Estimated Vickers hardness, linear thermal expansion coefficient at 300 K and isotopically pure lattice thermal conductivity at 300 K of crystals of three elements

Here are estimated Vickers hardness, linear thermal expansion coefficient at 300 K and isotopically pure lattice thermal conductivity at 300 K for 10 crystals of three elements. Every value was calculated with PET-OMAD-S, using UPET 0.3.1.

\begin{tabular}{lrrrr}
\hline
crystal & structure & estimated Vickers hardness (GPa) & linear thermal expansion at 300 K (×10⁻⁶/K) & lattice thermal conductivity at 300 K, single isotopes (W/(m K)) \\
\hline
In2BP3 & I-4m2 & 6 & 4.88 & 13.51 \\
In4SbP3 & P-43m & 4 & 6.47 & 16.87 \\
GaAlSb2 & P3m1 & 4 & 4.62 & 26.13 \\
Al2GaAs3 & I-4m2 & 6 & 4.62 & 33.09 \\
Al3BAs4 & P-43m & 6 & 4.50 & 59.98 \\
Si4GeC3 & P-43m & 16 & 1.95 & 82.71 \\
AlB3As4 & P-43m & 11 & 4.18 & 89.28 \\
Al2GaN3 & I-4m2 & 16 & 3.50 & 115.11 \\
AlGa2N3 & P3m1 & 16 & 3.68 & 134.57 \\
Al2GaN3 & P3m1 & 17 & 3.41 & 136.54 \\
\hline
\end{tabular}

In general, a higher estimated Vickers hardness comes with a higher isotopically pure lattice thermal conductivity at 300 K in this table. Not every crystal follows the trend. For In2BP3 the estimated Vickers hardness is 6 GPa, higher than the 4 GPa of GaAlSb2, and still its isotopically pure lattice thermal conductivity at 300 K (13.51 W/(m K)) is lower than that of GaAlSb2 (26.13 W/(m K)).